Volume per atom and density for a set of crystals of space group I4/mcm

Below are volume per atom and density for 12 crystals of space group I4/mcm. These are calculated values, obtained with optB88-vdW in CP2K. The mean atomic mass is not a calculated result. It follows from the formula.

\begin{tabular}{lrrr}
\hline
crystal & mean atomic mass (u) & volume per atom (Å³) & density (g/cm³) \\
\hline
CdGeS2 & 62.29 & 26.38 & 3.92 \\
SrTiO3 & 36.70 & 12.12 & 5.03 \\
SrHfO3 & 62.82 & 13.65 & 7.64 \\
Zr2Rh & 95.12 & 19.94 & 7.92 \\
SrZrO3 & 45.37 & 14.22 & 5.30 \\
Al2Cu & 39.17 & 15.21 & 4.28 \\
Ti2Rh & 66.21 & 16.50 & 6.66 \\
InTlTe2 & 143.60 & 34.60 & 6.89 \\
KAgF4 & 37.16 & 16.53 & 3.73 \\
Hf2Rh & 153.30 & 19.54 & 13.03 \\
InTlS2 & 95.83 & 26.51 & 6.00 \\
InTlSe2 & 119.29 & 29.30 & 6.76 \\
\hline
\end{tabular}

Crystals with a higher mean atomic mass mostly have a larger volume per atom as well. An exception: SrHfO3 has a higher mean atomic mass than KAgF4 (62.82 u against 37.16 u), yet its volume per atom of 13.65 Å³ is smaller than the 16.53 Å³ of KAgF4.